# Worked example: formation energy and maximum atomic spin moment of crystals that contain iridium

The formation energy and maximum atomic spin moment of 17 crystals that contain iridium were calculated with PBEsol. The program was VASP. The results are in the table.

| crystal | formation energy (eV/atom) | max. spin moment of an atom (μB) |
|---|---|---|
| Al8Co3Ir5 (Pmmm) | -0.8299 | 0.4 |
| MnAl4NiIr2 (Cmmm) | -0.6953 | 1.2 |
| CeGa2Ir2 (I4/mmm) | -0.6496 | 0.5 |
| GdIr3 (R-3m) | -0.5455 | 6.8 |
| GdMgIr4 (F-43m) | -0.4975 | 6.8 |
| Mn3Co2IrGe6 (Cmmm) | -0.2002 | 2.0 |
| Fe2Ni2Pt3Ir (Pmmm) | -0.1262 | 3.0 |
| FeIr3Sn4 (R3) | -0.0341 | 1.7 |
| Ni2Pt7Ir (Cm) | 0.0094 | 0.7 |
| CoIrMo (Imma) | 0.0111 | 0.9 |
| Co2RhIr (Cm) | 0.0469 | 1.1 |
| NiPt2Ir2 (C2/m) | 0.0688 | 0.2 |
| Mn2Au3Ir3 (P-4m2) | 0.0946 | 3.8 |
| Fe6Ni3Ir2Ru (Cmmm) | 0.1034 | 2.4 |
| CoIr3W2 (R-3m) | 0.1353 | 0.9 |
| MnCoIr (Imma) | 0.1997 | 3.6 |
| Co2RhIr (P2/m) | 0.2712 | 1.8 |

In this table, knowing the maximum atomic spin moment does not tell us much about the formation energy.